The change in volume per atom, distance to the site's neighbours and density of states near the Fermi level of point defects in crystals that contain sulfur from calculation

For 17 point defects in crystals that contain sulfur I computed the change in volume per atom, distance to the site's neighbours and density of states near the Fermi level with PBE+D3(BJ). The calculations were carried out in VASP, and the table summarizes the results.

```
crystal      crystal structure                                                             defect  change in volume (%)  mean distance to neighbours (Å)  DOS within 0.4 eV of the Fermi level (states/eV per atom)
NbWSeS3                   P3m1                                         Bi-doped, cell of 24 atoms                  3.87                            2.725                                                      0.280
TiMoTe2S2                 P3m1                                         Sn-doped, cell of 24 atoms                  2.65                            2.533                                                      0.391
VWS4                     P-6m2                                                             25% As                  1.66                            2.650                                                      0.429
VW2MoS8                   P3m1                                                           3.12% Sb                  1.11                            2.767                                                      0.248
Sn2TeSeS2                 P3m1  I-doped, +1% biaxial strain in the (0001) plane, cell of 24 atoms                  0.81                            3.090                                                      0.243
PtTeS                    P-3m1                                         Bi-doped, cell of 24 atoms                  0.58                            2.777                                                      0.427
TiSeS                     P3m1                                         Cl-doped, cell of 36 atoms                  0.39                            2.509                                                      0.313
Hf3Ta2Se4S6               P3m1                                         Bi-doped, cell of 45 atoms                  0.37                            3.045                                                      0.370
Ta2Mo2TeS7                  Cm                                                           7.14% As                  0.11                            2.558                                                      0.489
TaS2                      R-3m                                          P-doped, cell of 24 atoms                 −0.17                            2.463                                                      0.432
Zr2Pt3Se7S3               P3m1                                                           4.76% As                 −0.33                            2.490                                                      0.194
PtSeS                     P3m1                                          P-doped, cell of 27 atoms                 −0.75                            2.420                                                      0.204
Hf2Te2SeS                 P3m1                                         Nb-doped, cell of 36 atoms                 −1.17                            2.819                                                      0.280
Re2SeS3                     Pm                                          P-doped, cell of 24 atoms                 −1.22                            2.483                                                      0.301
TaMoS4                   P-3m1                                         Re-doped, cell of 36 atoms                 −1.34                            2.397                                                      0.252
TaWSe2S2                  P3m1                                         Cr-doped, cell of 24 atoms                 −1.62                            2.428                                                      0.282
SnTeS                     P3m1                                          N-doped, cell of 24 atoms                 −4.21                            2.196                                                      0.367
```

On the whole, the distance to the site's neighbours rises with the change in volume per atom: where the change in volume per atom is larger, the distance to the site's neighbours is mostly larger too. An exception is Sn-doped TiMoTe2S2: its change in volume per atom of 2.65 % is larger than that of Bi-doped Hf3Ta2Se4S6 (0.37 %), but its distance to the site's neighbours is smaller, 2.533 Å compared with 3.045 Å. The calculated change in volume per atom is smallest for N-doped SnTeS, with −4.21 %, and largest for Bi-doped NbWSeS3, with 3.87 %.